**Crystals of space group I-4m2: elastic constant C12, maximum zone-centre phonon frequency without LO shift and Debye temperature**

Each row of the table is one of 11 crystals of space group I-4m2. The columns hold elastic constant C12, maximum zone-centre phonon frequency without LO shift and Debye temperature. These were obtained from calculations with PET-OMAD-S in UPET 0.3.1.

| crystal | C12 (GPa) | max. phonon at Γ, no LO shift (cm⁻¹) | elastic Debye temperature (K) |
|---|---|---|---|
| Cd2HgTe2Se | 27 | 164 | 145 |
| SrCuPdGe2 | 32 | 214 | 283 |
| KLiCdTe2 | 6 | 284 | 139 |
| Al2InSbAs2 | 23 | 344 | 279 |
| In3As2N | 38 | 383 | 254 |
| Ga3As2N | 42 | 436 | 359 |
| Si5Sn | 38 | 472 | 404 |
| Al3As2N | 49 | 479 | 444 |
| Ge5C | 45 | 518 | 362 |
| Si2Ge2SnC | 77 | 532 | 318 |
| TiTa2NbC4 | 121 | 658 | 580 |

Crystals with a higher maximum zone-centre phonon frequency without LO shift mostly have a higher elastic constant C12 as well. KLiCdTe2 and Cd2HgTe2Se are an example of an exception. Although the maximum zone-centre phonon frequency without LO shift of KLiCdTe2 is higher, at 284 cm⁻¹ against 164 cm⁻¹, its elastic constant C12 is lower, at 6 GPa against 27 GPa. Going down the group in the series Al3As2N 479 cm⁻¹, Ga3As2N 436 cm⁻¹, In3As2N 383 cm⁻¹, the maximum zone-centre phonon frequency without LO shift decreases at every step. For TiTa2NbC4, the maximum zone-centre phonon frequency without LO shift is 658 cm⁻¹. No other crystal in the table reaches this value. At the other end, Cd2HgTe2Se has the lowest maximum zone-centre phonon frequency without LO shift, 164 cm⁻¹.